The table below lists the electron affinity and minimum direct gap of 9 films that contain fluorine, all calculated with HSE06@PBE in GPAW. For the geometry, the structures were taken as relaxed earlier with PBEsol.

| crystal | crystal structure | film | electron affinity (eV) | minimum direct gap (eV) |
|---|---|---|---|---|
| LiAgF4(001) | P2_1/c | 12.1 Å | 7.5 | 2.68 |
| Cs2InAgF6(110) | Fm-3m | 6.4 Å | 3.3 | 4.47 |
| LaAgF4(11-20) | R-3m | 6.2 Å | 2.4 | 4.79 |
| CsBrF6(11-20) | R-3 | 8.0 Å | 4.0 | 5.26 |
| PbF2(111) | fluorite | 13.6 Å | 2.0 | 5.72 |
| GaF3(10-10) | R-3c | 7.2 Å | 5.5 | 5.91 |
| SrBrF(100) | P4/nmm | 4.2 Å | 2.0 | 5.93 |
| KNaF2(11-20) | R-3m | 7.0 Å | 0.9 | 6.83 |
| SrF2(110) | fluorite | 6.1 Å | 0.8 | 7.23 |

As a general pattern, the electron affinity tends to be smaller where the minimum direct gap is larger. Some crystals may not follow it. Looking closely, GaF3(10-10) and LaAgF4(11-20) do not fit the pattern. The minimum direct gap is 5.91 eV for GaF3(10-10) and 4.79 eV for LaAgF4(11-20), while the electron affinity is 5.5 eV for GaF3(10-10) and 2.4 eV for LaAgF4(11-20), so the electron affinity of GaF3(10-10) is larger. Looking down the column, LiAgF4(001) has the largest electron affinity in the table (7.5 eV), while SrF2(110) has the smallest (0.8 eV). Even with almost the same minimum direct gap, 5.91 eV for GaF3(10-10) and 5.93 eV for SrBrF(100), these two crystals differ clearly in electron affinity, at 5.5 eV and 2.0 eV.